The table below lists the mean nearest-neighbour distance, formation energy and density of 16 crystals that contain tellurium, calculated with PBE in VASP. Unlike the other columns, the mean atomic mass comes straight from the formula and not from the calculations.

\begin{tabular}{lrrrr}
\hline
crystal & mean nearest-neighbour distance (Å) & mean atomic mass (u) & formation energy (eV/atom) & density (g/cm³) \\
\hline
In2Ge2Te4S (Cm) & 2.752 & 101.9 & -0.14 & 5.84 \\
Zn4PtTe4Se (P4mm) & 2.693 & 104.6 & -0.06 & 7.12 \\
Pb3Te2Se (P3m1) & 3.015 & 159.3 & -0.31 & 5.99 \\
HgPbTeSe (Pmm2) & 2.847 & 153.6 & -0.21 & 6.53 \\
HgPb5Te6 (P-6m2) & 3.151 & 166.8 & -0.27 & 6.54 \\
FeAgTeO (R3m) & 2.453 & 76.8 & -0.26 & 6.49 \\
Zn6Hg4Te5Se4S (Pm) & 2.575 & 109.0 & -0.37 & 6.26 \\
CdHg3Te2SeS (Cm) & 2.692 & 135.1 & -0.23 & 6.89 \\
Mg2TeS (P-4m2) & 2.582 & 52.1 & -1.10 & 3.06 \\
Ca2Hg2TeC (P-6) & 2.822 & 103.5 & 0.02 & 6.99 \\
Y4PTe3 (Pm-3m) & 3.025 & 96.2 & -1.35 & 5.77 \\
SnPbTeS (Pmm2) & 2.943 & 121.4 & -0.35 & 6.31 \\
Li3SbTe4 (P-43m) & 2.792 & 81.6 & -0.49 & 3.40 \\
Li3NbTe2S2 (Cmm2) & 2.451 & 54.1 & -0.86 & 3.35 \\
Ge2As2Te3S2 (Cm) & 2.520 & 82.4 & -0.03 & 4.90 \\
GeSb2Te3S (Imm2) & 2.723 & 104.4 & -0.01 & 5.53 \\
\hline
\end{tabular}

Of all crystals in the table, Zn4PtTe4Se has the highest density (7.12 g/cm³), and Mg2TeS has the lowest density (3.06 g/cm³). On the whole, the mean atomic mass rises with the density: where the density is higher, the mean atomic mass is mostly higher too.

Not every pair fits. Take Ca2Hg2TeC (density 6.99 g/cm³, mean atomic mass 103.5 u) and Pb3Te2Se (density 5.99 g/cm³, mean atomic mass 159.3 u): Ca2Hg2TeC has the higher density, yet its mean atomic mass is lower. Because density equals the mean atomic mass divided by the volume per atom, Pb3Te2Se can be less dense than Ca2Hg2TeC despite its heavier atoms. Its volume per atom is 44.15 Å³, against 24.58 Å³ for Ca2Hg2TeC. A further exception appears when FeAgTeO is compared with GeSb2Te3S. The density of FeAgTeO is higher, at 6.49 g/cm³ versus 5.53 g/cm³, while the mean atomic mass of FeAgTeO is lower, at 76.8 u versus 104.4 u. Although the atoms of GeSb2Te3S are heavier than those of FeAgTeO, they occupy more space (31.35 Å³ per atom against 19.66 Å³). Since density is mean atomic mass over volume per atom, this explains why GeSb2Te3S has the lower density. Among the crystals in the table, 5 contain mercury. Their mean density is 6.64 g/cm³, compared with 5.25 g/cm³ for all others. HgPbTeSe (density 6.53 g/cm³, mean atomic mass 153.6 u) and FeAgTeO (density 6.49 g/cm³, mean atomic mass 76.8 u) show that two crystals with nearly equal density can differ clearly in mean atomic mass.